## Table of maximum gap near the Fermi level and maximum atomic spin moment for point defects in crystals that contain hafnium

The calculations used LDA as implemented in SIESTA 5.4.2. They were carried out for 6 point defects in crystals that contain hafnium. The table gives the resulting maximum gap near the Fermi level and maximum atomic spin moment. The crystal structures had been relaxed with PBE+D3(BJ) before these calculations.

| crystal | crystal structure | defect | max. gap near the Fermi level (eV) | max. spin moment of an atom (μB) |
|---|---|---|---|---|
| HfCl4 | P2/c | S-doped, cell of 30 atoms | 2.696 | 0.7 |
| HfTiCl8 | P2 | Cl vacancy (site 4 of 4), cell of 29 atoms | 2.385 | 0.6 |
| ZrHfN2Cl2 | R3m | Zr vacancy, cell of 23 atoms | 2.107 | 0.4 |
| HfNCl | R-3m | 25% O, +1.6% biaxial strain in the (0001) plane | 1.409 | 0.4 |
| HfSnS4 | P3m1 | 6.25% P | 0.615 | 0.4 |
| ZrHfS4 | P-3m1 | S vacancy (site 3 of 4), cell of 35 atoms | 0.597 | 0.0 |

Crystals with a larger maximum gap near the Fermi level mostly have a larger maximum atomic spin moment as well. S-doped HfCl4 has the largest maximum gap near the Fermi level of the table, 2.696 eV. The S vacancy in ZrHfS4 has the smallest, 0.597 eV.